For 15 crystals of space group Cmmm we calculated the density, Poisson's ratio and bulk modulus with MACE-MPA-0+D3(BJ) in MACE, and the table collects the results.

| crystal | density (g/cm³) | Poisson's ratio | bulk modulus (GPa) |
|---|---|---|---|
| GeTeO4 | 6.07 | 0.3462 | 175 |
| TaPO4 | 7.65 | 0.2830 | 168 |
| Sc3TaO7 | 5.46 | 0.2805 | 179 |
| Lu3NbO7 | 8.58 | 0.2740 | 173 |
| SiGeSn2O8 | 6.16 | 0.2678 | 218 |
| VAlO4 | 4.15 | 0.2660 | 207 |
| HfSiGe2O8 | 6.80 | 0.2533 | 236 |
| SiGe2SnO8 | 5.94 | 0.2527 | 225 |
| Ba3ZrHf2O9 | 7.50 | 0.2509 | 162 |
| TiSiO4 | 4.26 | 0.2492 | 262 |
| Ba3ZrSn2O9 | 6.69 | 0.2488 | 143 |
| Ba2SrSn3O9 | 6.76 | 0.2468 | 142 |
| Sc3AlN4 | 4.30 | 0.2214 | 237 |
| Sc3InN4 | 5.54 | 0.2184 | 208 |
| KLiTa2O6 | 6.73 | 0.1999 | 136 |

If you look for a relation between the density and the Poisson's ratio here, you won't find a clear one. Of all the crystals here, GeTeO4 has the highest Poisson's ratio, at 0.3462, and KLiTa2O6 has the lowest, at 0.1999.